## Calculated volume per atom, density and formation energy of crystals of space group P4/mmm that contain nickel

Scope: 6 crystals of space group P4/mmm that contain nickel. Quantities: volume per atom, density and formation energy. Method: MS1, run in VASP 6.6.1. The column for mean atomic mass follows directly from each formula and involves no calculation of the crystal.

```
crystal     volume per atom (Å³)  density (g/cm³)  formation energy (eV/atom)  mean atomic mass (u)
Al3Ni2Ru                  12.330             6.72                     −0.7443                  49.9
Ti2NiMo                   14.612             7.11                     −0.2755                  62.6
FeCoNi2                   10.792             8.93                     −0.1507                  58.0
Fe2CoNi4Pd                11.388             9.33                     −0.1239                  64.0
FeNi2Pd                   11.997             9.68                     −0.1225                  69.9
CoNi                      10.555             9.25                     −0.0704                  58.8
```

Sorting by volume per atom shows a tendency: a larger volume per atom is usually paired with a lower formation energy. One exception is FeNi2Pd against FeCoNi2: FeNi2Pd has the larger volume per atom (11.997 Å³ against 10.792 Å³), yet its formation energy is higher (−0.1225 eV/atom against −0.1507 eV/atom). The volume per atom is largest for Ti2NiMo, at 14.612 Å³, and smallest for CoNi, at 10.555 Å³.